# Crystals that contain tin: density, formation energy and minimum direct gap

The density, formation energy and minimum direct gap shown here for 10 crystals that contain tin were not measured but calculated, with rVV10 as implemented in the unnamed plane-wave code. The calculations gave no indication of whether every crystal considered could be synthesized. Some were known only as hypothetical structures.

```
crystal,structure,density (g/cm³),formation energy (eV/atom),minimum direct gap (eV)
SnPb3O4,I4mm,8.2,-1.300,1.74
SnPbO2,Cmc2_1,7.9,-1.289,1.64
SnO,Cmce,6.0,-1.324,1.64
CdSn3O4,P4mm,5.9,-1.263,1.26
SnPb2I6,P-3m1,5.7,-0.956,1.78
Ge4Sn4Te9S3,P1,5.2,-0.192,0.42
Sr2GeSnF8,P4mm,4.7,-3.191,3.66
GaGeSnSbS5,P3m1,4.4,-0.458,0.50
GeSnS2,P4mm,4.3,-0.351,0.69
MgSnO2,P4mm,4.0,-1.908,1.98
```

The highest density in the table was found for SnPb3O4 (8.2 g/cm³), the lowest for MgSnO2 (4.0 g/cm³). No clear relation between the formation energy and the density was evident in this table. Among the crystals in the table, 3 contain lead. Their mean density was 7.3 g/cm³, while that of the others was 4.9 g/cm³. Although the formation energy of SnPb3O4, -1.300 eV/atom, was close to that of SnO, -1.324 eV/atom, their density differed markedly, at 8.2 g/cm³ and 6.0 g/cm³.